The following 18 crystals that contain germanium are shown with densities of states near the Fermi level. The calculations used PBE and were run in GPAW 26.7.0. All calculations start from structures relaxed with PBEsol. The mean atomic mass was not calculated with the other values. It is taken from the formula.

```json
[
  {"crystal": "BaGeCO", "structure": "R3m", "DOS within 0.2 eV of the Fermi level (states/eV per atom)": 1.26, "mean atomic mass (u)": 59},
  {"crystal": "LaLuMgGe2", "structure": "Cmmm", "DOS within 0.2 eV of the Fermi level (states/eV per atom)": 0.30, "mean atomic mass (u)": 97},
  {"crystal": "Ti4Si3Ge", "structure": "P2/m", "DOS within 0.2 eV of the Fermi level (states/eV per atom)": 0.52, "mean atomic mass (u)": 44},
  {"crystal": "NbGe2B", "structure": "R3m", "DOS within 0.2 eV of the Fermi level (states/eV per atom)": 0.33, "mean atomic mass (u)": 62},
  {"crystal": "TiNbSi2Ge2", "structure": "C2", "DOS within 0.2 eV of the Fermi level (states/eV per atom)": 0.27, "mean atomic mass (u)": 57},
  {"crystal": "CoPdPt2Si2Ge2", "structure": "Pm", "DOS within 0.2 eV of the Fermi level (states/eV per atom)": 0.29, "mean atomic mass (u)": 95},
  {"crystal": "HfSi3Ge2C2", "structure": "Cm", "DOS within 0.2 eV of the Fermi level (states/eV per atom)": 0.13, "mean atomic mass (u)": 54},
  {"crystal": "PdPtSiGe", "structure": "Pm", "DOS within 0.2 eV of the Fermi level (states/eV per atom)": 0.25, "mean atomic mass (u)": 101},
  {"crystal": "NiIr3Si2Ge2", "structure": "Pm", "DOS within 0.2 eV of the Fermi level (states/eV per atom)": 0.27, "mean atomic mass (u)": 105},
  {"crystal": "Si3Ge2SnC2", "structure": "Amm2", "DOS within 0.2 eV of the Fermi level (states/eV per atom)": 0.22, "mean atomic mass (u)": 47},
  {"crystal": "HfCuGe", "structure": "I4/mmm", "DOS within 0.2 eV of the Fermi level (states/eV per atom)": 0.27, "mean atomic mass (u)": 105},
  {"crystal": "TiNiGe2", "structure": "Pmn2_1", "DOS within 0.2 eV of the Fermi level (states/eV per atom)": 0.41, "mean atomic mass (u)": 63},
  {"crystal": "Ni3PdGe4", "structure": "Pm", "DOS within 0.2 eV of the Fermi level (states/eV per atom)": 0.32, "mean atomic mass (u)": 72},
  {"crystal": "Co4SiGe", "structure": "P-6m2", "DOS within 0.2 eV of the Fermi level (states/eV per atom)": 0.94, "mean atomic mass (u)": 56},
  {"crystal": "CuAg5Ge2", "structure": "Pmm2", "DOS within 0.2 eV of the Fermi level (states/eV per atom)": 0.26, "mean atomic mass (u)": 94},
  {"crystal": "Ru4SiGe", "structure": "P-6m2", "DOS within 0.2 eV of the Fermi level (states/eV per atom)": 1.44, "mean atomic mass (u)": 84},
  {"crystal": "Si2GeSnC2", "structure": "P3m1", "DOS within 0.2 eV of the Fermi level (states/eV per atom)": 0.13, "mean atomic mass (u)": 45},
  {"crystal": "GeSn2C", "structure": "P-4m2", "DOS within 0.2 eV of the Fermi level (states/eV per atom)": 0.17, "mean atomic mass (u)": 81}
]
```

Compare TiNbSi2Ge2 and Co4SiGe. Their mean atomic mass is almost equal (57 u and 56 u), but their density of states near the Fermi level is not (0.27 states/eV per atom and 0.94 states/eV per atom). No clear link between mean atomic mass and density of states near the Fermi level appears in these data. Not all of these crystals may be possible to make. The calculations do not show this. Some are known only on paper.